The Debye temperature and elastic constant C33 of crystals that contain selenium

Below are the Debye temperature and elastic constant C33 of 13 crystals that contain selenium. All values come from calculations with Stillinger-Weber in LAMMPS 22 Jul 2025.

| crystal | structure | elastic Debye temperature (K) | C33 (GPa) |
|---|---|---|---|
| Zn3TeSe2 | I-4m2 | 275 | 97.08 |
| Cd5HgSe3S3 | P3m1 | 267 | 108.72 |
| ZnCdSe2 | P3m1 | 264 | 95.79 |
| Cd5TeSe2S2 | I-4m2 | 259 | 88.23 |
| Cd3Hg3SeS5 | P3m1 | 246 | 110.09 |
| ZnCd3TeSe3 | P3m1 | 246 | 101.60 |
| Zn6CdTe4Se3 | R3m | 239 | 93.06 |
| ZnCdHgSe3 | P3m1 | 222 | 89.10 |
| Cd3Te2Se | I-4m2 | 207 | 70.10 |
| Zn2HgTe2Se | I-4m2 | 195 | 82.56 |
| ZnHg3Se4 | P3m1 | 182 | 82.58 |
| Hg3TeSe2 | P3m1 | 153 | 75.52 |
| Hg2TeSe | P-4m2 | 150 | 62.66 |

The elastic constant C33 mostly follows the Debye temperature: crystals with a higher Debye temperature generally show a higher elastic constant C33. The trend does not hold for Zn3TeSe2 and Cd3Hg3SeS5. Although Zn3TeSe2 has the higher Debye temperature, 275 K compared with 246 K, its elastic constant C33 of 97.08 GPa is lower than that of Cd3Hg3SeS5, 110.09 GPa. The highest Debye temperature belongs to Zn3TeSe2, at 275 K. The lowest Debye temperature belongs to Hg2TeSe, at 150 K. Averaged over the 8 crystals that contain cadmium, the Debye temperature comes to 244 K, compared with 191 K for the rest.